**Calculated band gaps for crystals of space group C2/m that contain oxygen**

The table lists the band gaps of 9 crystals of space group C2/m that contain oxygen, calculated with PBE in CP2K. Relaxation of the crystal structures was done first, with PBEsol. Mean atomic masses come from the chemical formulas, not from the calculations.

<table>
<tr><th>crystal</th><th>band gap (eV)</th><th>mean atomic mass (u)</th></tr>
<tr><td>HfNb3O8</td><td>0.00</td><td>49</td></tr>
<tr><td>Ti3NbO8</td><td>0.00</td><td>30</td></tr>
<tr><td>Sr4IrSbO8</td><td>0.00</td><td>57</td></tr>
<tr><td>Sr2HfRuO6</td><td>0.00</td><td>55</td></tr>
<tr><td>ScAlBi2O6</td><td>1.56</td><td>59</td></tr>
<tr><td>WSn2O5</td><td>2.10</td><td>63</td></tr>
<tr><td>WGe2O5</td><td>2.72</td><td>51</td></tr>
<tr><td>WPb2O5</td><td>2.81</td><td>85</td></tr>
<tr><td>HfO2</td><td>5.05</td><td>70</td></tr>
</table>

With one element replaced by the next in its group, the band gap goes up at some steps and down at others: WGe2O5 2.72 eV, WSn2O5 2.10 eV, WPb2O5 2.81 eV. Where the mean atomic mass is higher, the band gap is usually larger as well. One exception is Sr4IrSbO8. It has a higher mean atomic mass than WGe2O5, 57 u against 51 u, but a smaller band gap, 0.00 eV against 2.72 eV.

Calculations with PBE usually give band gaps smaller than the measured ones.